Results for point defects in crystals that contain chlorine: gap between filled and empty levels and maximum shift of a host atom

Values of gap between filled and empty levels and maximum shift of a host atom were calculated for 7 point defects in crystals that contain chlorine using PBE in GPAW and are tabulated here.

| crystal | crystal structure | defect | gap between filled and empty levels (eV) | max. shift of a host atom (Å) |
|---|---|---|---|---|
| Cs3RbCl4 | Cmmm | Cs-on-Rb antisite, cell of 32 atoms | 5.02 | 0.1 |
| CsK3Cl4 | Pm-3m | K-on-Cs antisite, cell of 32 atoms | 4.63 | 0.1 |
| ZnGeCl6 | – | Ge-on-Zn antisite, sheet, cell of 32 atoms | 1.59 | 0.2 |
| Na2BrCl | R-3m | Na interstitial, cell of 29 atoms | 0.00 | 0.5 |
| Li2BrCl | P4/mmm | Li interstitial, cell of 33 atoms | 0.73 | 0.8 |
| Tl3Br2Cl | P-6m2 | Tl interstitial, −2.4% biaxial strain in the (0001) plane, cell of 25 atoms | 0.00 | 0.9 |
| K4I3Cl | Pm-3m | K interstitial, cell of 33 atoms | 0.00 | 1.1 |

Splitting the table, the 3 crystals that contain bromine give a mean gap between filled and empty levels of 0.24 eV and the others a mean of 2.81 eV. Ranked by maximum shift of a host atom, the crystals largely fall in the reverse order in gap between filled and empty levels, but the match is not exact. The tendency does not hold for the Li interstitial in Li2BrCl and the Na interstitial in Na2BrCl. Although the Li interstitial in Li2BrCl has a larger maximum shift of a host atom (0.8 Å against 0.5 Å), its gap between filled and empty levels is larger (0.73 eV against 0.00 eV).